The table below lists the Debye temperature and elastic constant C44 of 9 crystals that contain boron, as calculated with LDA in GPAW 26.7.0.

```
crystal,structure,elastic Debye temperature (K),C44 (GPa)
BPSe4,I-4,255.21,38.07
LuBSe3,R-3c,240.97,29.72
B2PN,R3m,1254.07,187.71
InB3N4,P-43m,909.53,174.77
InBSb2,P-4m2,251.74,40.19
YB2,P6/mmm,812.95,180.38
CeB6,Pm-3m,779.27,78.60
AlBP2,R3m,698.17,62.57
AlBAs2,R3m,476.69,53.23
```

A general tendency may be observed here: the higher the elastic constant C44, the higher, as a rule, the Debye temperature. Consider, as a counterexample, InBSb2 and BPSe4. The elastic constant C44 is 40.19 GPa for InBSb2 and 38.07 GPa for BPSe4, whereas the Debye temperature is 251.74 K and 255.21 K, so the Debye temperature of InBSb2 is lower despite its higher elastic constant C44.